### Minimum direct gap, mean nearest-neighbour distance, formation energy and effective electron mass across crystals that contain sodium

The following table covers 9 crystals that contain sodium and gives their minimum direct gap, mean nearest-neighbour distance, formation energy and effective electron mass as calculated with r2SCAN in VASP. These calculations do not establish that every crystal here can be made. Some exist only on paper.

| crystal | structure | minimum direct gap (eV) | mean nearest-neighbour distance (Å) | formation energy (eV/atom) | electron mass (mₑ) |
|---|---|---|---|---|---|
| Na3LiI4 | P-43m | 4.505 | 2.8945 | -1.5183 | 0.4 |
| K3NaTe2O6 | P-3 | 4.215 | 2.1446 | -1.6575 | 1.2 |
| CsNaGe2Br6 | Pm | 3.451 | 2.6605 | -1.2314 | 0.6 |
| NaHf2BiO6 | P4mm | 3.354 | 2.0966 | -2.9127 | 1.0 |
| NaLiSn4Cl10 | I422 | 3.245 | 2.6681 | -1.2879 | 0.6 |
| NaLaTi2O6 | Fm-3m | 2.239 | 2.0980 | -3.3437 | 0.6 |
| NaLi2LaSb2 | P-3m1 | 1.220 | 2.9338 | -1.0190 | 0.4 |
| NaAg7O4 | R-3m | 0.850 | 2.0611 | -0.3352 | 1.8 |
| NaBiTe2 | I4_1/amd | 0.626 | 3.1387 | -0.6020 | 0.1 |

NaAg7O4 has the largest effective electron mass in the table, at 1.8 mₑ, and NaBiTe2 the smallest, at 0.1 mₑ. Crystals with a larger mean nearest-neighbour distance mostly have a smaller effective electron mass. The trend fails for K3NaTe2O6 against NaHf2BiO6: K3NaTe2O6 leads in mean nearest-neighbour distance (2.1446 Å against 2.0966 Å), but its effective electron mass is larger (1.2 mₑ against 1.0 mₑ). Averaged over the 4 crystals that contain oxygen, the effective electron mass is 1.1 mₑ. The other crystals average 0.4 mₑ. NaLaTi2O6 and NaAg7O4 share almost the same mean nearest-neighbour distance (2.0980 Å, 2.0611 Å) and still differ clearly in effective electron mass (0.6 mₑ, 1.8 mₑ).